The table below lists the elastic constant C12 and formation energy of 9 crystals that contain palladium, all calculated with MACE-MPA-0 in MACE.

| crystal | structure | C12 (GPa) | formation energy (eV/atom) |
|---|---|---|---|
| Cu3AgPd2Sn2 | R3m | 98.50 | -0.131 |
| Co3PdSi4 | R3 | 160.63 | -0.508 |
| PdRuGe | P6_3/mmc | 283.12 | -0.126 |
| Fe2Pd3Pt3 | P4mm | 166.07 | -0.160 |
| Pd8SiGe3 | P-6m2 | 219.06 | -0.447 |
| Pd4PtGe | P-6m2 | 215.94 | -0.193 |
| Mn2Fe2Co2PdPt | R3m | 82.78 | 0.044 |
| AuPd2Sn | Heusler | 118.65 | -0.384 |
| NiPdBi2 | P-3m1 | 69.09 | -0.182 |

The formation energy ranges from -0.508 eV/atom for Co3PdSi4 up to 0.044 eV/atom for Mn2Fe2Co2PdPt. For these crystals, the formation energy and the elastic constant C12 seem to vary independently of each other. Averaged over the 3 crystals that contain platinum, the formation energy is -0.103 eV/atom, compared with -0.296 eV/atom for the rest.